Calculations with PBEsol in GPAW gave the formation energy and density of states near the Fermi level of 11 crystals that contain ruthenium. The table below shows the results. Unlike the other values, the mean atomic mass follows directly from the formula.

| crystal | mean atomic mass (u) | formation energy (eV/atom) | DOS within 0.2 eV of the Fermi level (states/eV per atom) |
|---|---|---|---|
| AlRuSb2O6 (C2/m) | 46.8 | −1.3635 | 0.34 |
| SrCaHfRuO6 (I-4) | 50.3 | −2.6144 | 0.28 |
| Co7Ru (P4/mmm) | 64.2 | 0.0968 | 1.44 |
| CaRu2AsP (I4mm) | 69.6 | −0.8070 | 0.30 |
| Ru4Si3Ge (Pm) | 70.1 | −0.5026 | 0.67 |
| Co2Ru (P-3m1) | 73.0 | 0.1806 | 1.42 |
| AlRhRu (Pmmm) | 77.0 | 0.2433 | 1.26 |
| RuWN2 (P3m1) | 78.2 | 0.0587 | 0.57 |
| AlNiRuW (F-43m) | 92.6 | 0.0511 | 0.75 |
| Ti2TaNbRu4 (P4/mmm) | 96.7 | −0.4975 | 0.72 |
| RhRu3 (Pmm2) | 101.5 | 0.0042 | 0.88 |

Co7Ru has the highest density of states near the Fermi level in the table (1.44 states/eV per atom). The lowest belongs to SrCaHfRuO6 (0.28 states/eV per atom). Crystals with a higher formation energy mostly have a higher density of states near the Fermi level as well. The tendency does not hold for AlRhRu and Co7Ru. The formation energy of AlRhRu is higher: 0.2433 eV/atom against 0.0968 eV/atom. But its density of states near the Fermi level is lower: 1.26 states/eV per atom against 1.44 states/eV per atom.